**Minimum direct gaps of crystals of space group P4/mmm**

The minimum direct gaps of 17 crystals of space group P4/mmm were computed with WC in FLEUR MaX-R8.1. The table collects the results. The crystal structures had been relaxed beforehand with PBEsol. Mean atomic masses are taken from the formulas, not from the calculations.

| crystal | minimum direct gap (eV) | mean atomic mass (u) |
|---|---|---|
| CaTi2PbO6 | 2.1 | 43.9 |
| NaZr2BiO6 | 2.4 | 51.0 |
| Y2ScAlO6 | 2.4 | 34.6 |
| CsNaPb2Br6 | 1.5 | 105.0 |
| CaHf2SnO6 | 2.8 | 61.2 |
| HfSnO4 | 0.9 | 60.2 |
| KLaSn2O6 | 2.0 | 51.1 |
| BaHf2PbO6 | 3.6 | 79.8 |
| HfSnPb2O6 | 2.4 | 80.8 |
| HfTiPb2O6 | 1.6 | 73.7 |
| BaZr2SnO6 | 3.1 | 53.4 |
| SrZr2SnO6 | 2.9 | 48.5 |
| Y2MgGeO6 | 2.9 | 37.1 |
| HfTiO4 | 1.4 | 48.4 |
| NaLaSn2O6 | 2.2 | 49.5 |
| RbLaSn2O6 | 1.8 | 55.8 |
| LuBi2BrO4 | 1.6 | 92.1 |

The minimum direct gap shows no clear trend with the mean atomic mass.